The table below lists the maximum atomic spin moment and mean nearest-neighbour distance of 11 crystals of space group Fm-3m, all calculated with PBE in Quantum ESPRESSO.

| crystal | max. spin moment of an atom (μB) | mean nearest-neighbour distance (Å) |
|---|---|---|
| Cs2LiMnC6N6 | 1.570 | 1.6222 |
| Ba2NiMoO6 | 1.593 | 2.1461 |
| TiNiF6 | 1.699 | 1.9004 |
| Rb2NaCrF6 | 2.392 | 2.2006 |
| RbKCo2F6 | 2.496 | 2.2369 |
| La2MnCoO6 | 2.555 | 2.0776 |
| Fe3Mo | 2.574 | 2.5340 |
| FeNi7 | 2.886 | 2.4953 |
| Rb2KFeF6 | 3.904 | 2.2732 |
| MnFePd6 | 3.942 | 2.7616 |
| RbKMn2F6 | 4.214 | 2.3147 |

There is a rough trend that the mean nearest-neighbour distance is larger where the maximum atomic spin moment is larger. La2MnCoO6 and Rb2NaCrF6 do not follow this. The maximum atomic spin moment of La2MnCoO6 is larger (2.555 μB versus 2.392 μB), but its mean nearest-neighbour distance of 2.0776 Å is smaller than the 2.2006 Å of Rb2NaCrF6.